Computed surface energy and mean nearest-neighbour distance of films that contain gallium

We calculated surface energy and mean nearest-neighbour distance for 10 films that contain gallium with PET-OMat-S in UPET, and the results are collected in the table below.

```
crystal            crystal structure    film  surface energy (J/m²)  mean nearest-neighbour distance (Å)
GaSb(100)                      I-4m2  11.1 Å                    0.2                                 2.88
K3GaP2(110)                     C2/c  14.6 Å                    0.2                                 2.72
AlGa2InSb4(11-20)                R3m   4.4 Å                    0.4                                 2.67
GaInSbAs(11-20)                  R3m   4.4 Å                    0.3                                 2.56
GaNi2Sb(100)                  Pmn2_1   7.3 Å                    1.0                                 2.45
GaInP2(11-20)                    R3m   8.0 Å                    0.6                                 2.41
Ga5InAs3P3(10-10)               P31m  12.0 Å                    0.5                                 2.41
AlGa2In2P5(010)                   Cm   7.9 Å                    0.7                                 2.40
AlGaInP3(010)                     Cm   7.9 Å                    0.7                                 2.39
GaB2N3(100)                     Imm2   6.8 Å                    1.5                                 1.59
```

In most cases a higher surface energy goes along with a smaller mean nearest-neighbour distance. GaNi2Sb(100) and GaInP2(11-20) are a case where it does not hold. GaNi2Sb(100) has 1.0 J/m² for surface energy and GaInP2(11-20) has 0.6 J/m², yet the mean nearest-neighbour distance of GaNi2Sb(100) is larger, at 2.45 Å against 2.41 Å.